Surface energy and mean nearest-neighbour distance of films with (110) faces

The surface energy and mean nearest-neighbour distance of 9 films with (110) faces are given in the table. All of them were obtained from calculations with CHGNet 0.3.0 in the chgnet package.

```
crystal       crystal structure    film  surface energy (J/m²)  mean nearest-neighbour distance (Å)
MgZnO2(110)              P4/mmm  12.7 Å                    0.6                                2.123
AuPd(110)                P4/mmm   8.0 Å                    0.8                                2.791
Fe(110)                     bcc   8.0 Å                    1.2                                2.449
InN(110)            zinc blende   5.3 Å                    0.7                                2.124
SiO2(110)                   I-4   6.3 Å                    1.6                                1.590
V2BC(110)                P4/mmm   8.4 Å                    1.4                                2.025
LuInAu2(110)            Heusler   4.9 Å                    0.4                                2.918
TaTe4(110)               P4/mcc  18.4 Å                    0.0                                2.846
WP2(110)                   C2/m   5.8 Å                    0.4                                2.292
```

LuInAu2(110) has the largest mean nearest-neighbour distance in the table, at 2.918 Å. The smallest mean nearest-neighbour distance belongs to SiO2(110), at 1.590 Å. There is a tendency for a higher surface energy to go with a smaller mean nearest-neighbour distance. It is a tendency, not a strict rule. Compare Fe(110) with MgZnO2(110): the surface energy is 1.2 J/m² for Fe(110) and 0.6 J/m² for MgZnO2(110), so Fe(110) has the higher surface energy. Even so, its mean nearest-neighbour distance of 2.449 Å is larger than the 2.123 Å of MgZnO2(110).